### Calculated surface energy and mean nearest-neighbour distance of films that contain lead

Below are the surface energy and mean nearest-neighbour distance of 10 films that contain lead. These were computed, not measured. We used SevenNet-l3i5 as run in SevenNet 0.13.0.

| crystal | crystal structure | film | surface energy (J/m²) | mean nearest-neighbour distance (Å) |
|---|---|---|---|---|
| SnPbSe2(11-20) | R-3m | 17.3 Å | 0.237 | 2.871 |
| RhPb2(101) | I4/mcm | 8.9 Å | 0.465 | 2.780 |
| MgSnPb4S6(110) | P2/m | 7.2 Å | 0.289 | 2.615 |
| ZnPbPF(100) | P4/nmm | 5.9 Å | 0.432 | 2.406 |
| Ba2PbO4(001) | I4/mmm | 13.3 Å | 0.505 | 2.345 |
| CaPbO2(100) | Pmma | 9.8 Å | 0.264 | 2.302 |
| PbO2(110) | rutile | 14.1 Å | 0.675 | 2.170 |
| Ba2SnPbO6(100) | I4/m | 5.9 Å | 0.695 | 2.168 |
| ZnPbPN(11-20) | P3m1 | 5.7 Å | 0.435 | 2.134 |
| SiPbC2(11-20) | P6_3mc | 8.5 Å | 0.840 | 1.959 |

The mean nearest-neighbour distance ranged from 1.959 Å for SiPbC2(11-20) to 2.871 Å for SnPbSe2(11-20). Surface energy and mean nearest-neighbour distance tended to move in opposite directions. A higher surface energy usually came with a smaller mean nearest-neighbour distance. An exception appeared with RhPb2(101). Its surface energy of 0.465 J/m² exceeded the 0.264 J/m² of CaPbO2(100). Its mean nearest-neighbour distance of 2.780 Å was nonetheless larger than that of CaPbO2(100), which was 2.302 Å.